Each row is one of 9 crystals that contain cobalt. The columns hold net spin moment per atom, degree of spin polarisation near the Fermi level and Fermi velocity. The values come from optB88-vdW calculations run in SIESTA 5.4.2. The crystal structures were relaxed with PBEsol before these calculations.

```
crystal,structure,net moment per atom (μB),degree of spin polarisation (%),mean Fermi velocity (×10⁵ m/s)
FeCoNi,P3m1,1.56,64.15,2.44
CoNiPd2,P2/m,0.79,78.23,2.48
CoAg2,fluorite,0.58,82.32,1.74
CoCu2,fluorite,0.50,79.31,1.49
CoRu2,fluorite,0.47,15.20,3.08
TaCo,WC type,0.38,17.41,2.82
CoIr2Ru,Cm,0.31,10.58,3.34
NbCo,WC type,0.25,6.12,3.22
CdCoIrSi,P4mm,0.03,3.48,3.86
```

Where the degree of spin polarisation near the Fermi level is higher, the net spin moment per atom is usually larger too. CoAg2 and FeCoNi are one exception to this. The degree of spin polarisation near the Fermi level of CoAg2 is higher (82.32 % against 64.15 %). Its net spin moment per atom is smaller (0.58 μB against 1.56 μB). The net spin moment per atom ranges from 0.03 μB for CdCoIrSi to 1.56 μB for FeCoNi.